Results for crystals of space group Cm, formation energies

For 9 crystals of space group Cm, the formation energies were computed with PBE in VASP 6.6.1. The table shows them. The mean atomic mass in the table is not a calculated result. It follows from the formula.

```
crystal       mean atomic mass (u)  formation energy (eV/atom)
LuZrAuPt3                    174.7                       -0.97
GaIn5P6                       69.1                       -0.26
AlIn5AsPN4                    63.6                       -0.04
HfGeSn2Sb4                   121.9                        0.22
Ga5Sb2As2P                    77.3                       -0.25
Ge2Sn2C                       78.9                        0.50
Ti3Mn12Sn                     57.6                        0.04
Ti3TaSi8                      45.8                       -0.50
Hf3SnTeSe2S5                  91.7                       -1.09
```

Across these crystals, the formation energy says little about the mean atomic mass.